Calculated with r2SCAN in VASP, the gap between filled and empty levels and maximum atomic spin moment of 11 point defects in crystals that contain aluminium are listed here.

```
crystal,crystal structure,defect,gap between filled and empty levels (eV),max. spin moment of an atom (μB)
Al5InN6,Cm,"Mg-doped, cell of 36 atoms",0.00,0.13
Al2O3,C2/m,"Mg-doped, cell of 30 atoms",0.00,0.12
InAlN2,P3m1,5.56% C,0.00,0.26
YAlO3,Pnma,"Zn-doped, cell of 40 atoms",0.09,0.15
Al4SbAs3,Pmm2,"Sb interstitial, cell of 33 atoms",0.21,0.22
GaAlN2,Cm,"N vacancy (site 4 of 6), cell of 35 atoms",0.26,0.08
Al3GaO6,R3,8.33% Sn,0.30,0.35
Al6GaP7,Cm,"P vacancy (site 6 of 7), cell of 41 atoms",0.31,0.22
Cr4AlCuSe8,F-43m,"C interstitial, cell of 29 atoms",0.37,3.16
Al3As2P,Imm2,"Ti-doped, cell of 30 atoms",0.50,0.85
AlInO3,R-3,"N-doped, cell of 40 atoms",1.52,0.55
```

Crystals with a larger gap between filled and empty levels mostly have a larger maximum atomic spin moment as well. An exception is the N vacancy in GaAlN2. Its gap between filled and empty levels, 0.26 eV, is larger than that of InAlN2 with 5.56% C, 0.00 eV, but its maximum atomic spin moment, 0.08 μB, is smaller than the 0.26 μB of InAlN2 with 5.56% C.